Computed values for films that contain fluorine: ionisation energy, minimum direct gap and electron affinity

I calculated the ionisation energy, minimum direct gap and electron affinity of 7 films that contain fluorine with PBEsol+D3, using SIESTA, and put the results in the table below.

\begin{tabular}{lrrrrr}
\hline
crystal & crystal structure & film & ionisation energy (eV) & minimum direct gap (eV) & electron affinity (eV) \\
\hline
NaAsF6(001) & Fm-3m & 8.1 Å & 9.71 & 4.8 & 5.0 \\
ZnF2(110) & rutile & 10.2 Å & 7.95 & 3.4 & 4.6 \\
CaCdF4(100) & Pmmn & 3.9 Å & 7.29 & 4.2 & 3.0 \\
MgF2(100) & rutile & 4.7 Å & 9.15 & 6.5 & 2.8 \\
Sn2IF3(110) & Cmcm & 8.1 Å & 5.52 & 2.8 & 2.7 \\
Li4NF(001) & I4\_1/a & 4.9 Å & 2.12 & 1.0 & 1.2 \\
BaIF(100) & P4/nmm & 6.9 Å & 4.56 & 3.8 & 0.8 \\
\hline
\end{tabular}

As a rough trend, the entries with a higher ionisation energy also have a larger electron affinity. It doesn't hold for every pair. For MgF2(100) I get an ionisation energy of 9.15 eV and an electron affinity of 2.8 eV, for ZnF2(110) an ionisation energy of 7.95 eV and an electron affinity of 4.6 eV, so MgF2(100) has the higher ionisation energy but its electron affinity is smaller. I get the largest electron affinity for NaAsF6(001), 5.0 eV, and the smallest electron affinity for BaIF(100), 0.8 eV.